Exercise: volume per atom and maximum atomic spin moment of crystals that contain phosphorus

Below are 10 crystals that contain phosphorus. Their volume per atom and maximum atomic spin moment were computed at the PBE level with VASP 6.6.1.

```
crystal,structure,volume per atom (Å³),max. spin moment of an atom (μB)
Mn2Ni5P7,Cmc2_1,12.2,0.35
Mn2Cu7P3,P-3c1,12.7,2.72
ScFe2P2,P4/nmm,13.1,0.00
Hf2Fe3Si2P2,Cmce,13.1,0.00
Ca2Cr6P5,I4/mmm,15.4,2.38
La2Ni4Ge3P,P4mm,17.0,0.00
Hf9Mn4P,P6_3/mmc,18.1,1.17
SrCo2P3,P2_1/c,18.3,0.41
CaFeP,P-6m2,18.4,1.75
Lu4NiP,P4/mcc,22.3,0.00
```

We look for a trend between the maximum atomic spin moment and the volume per atom. This table shows none. The volumes here come from PBE, which usually makes them slightly larger than measured. The densities are then slightly too low.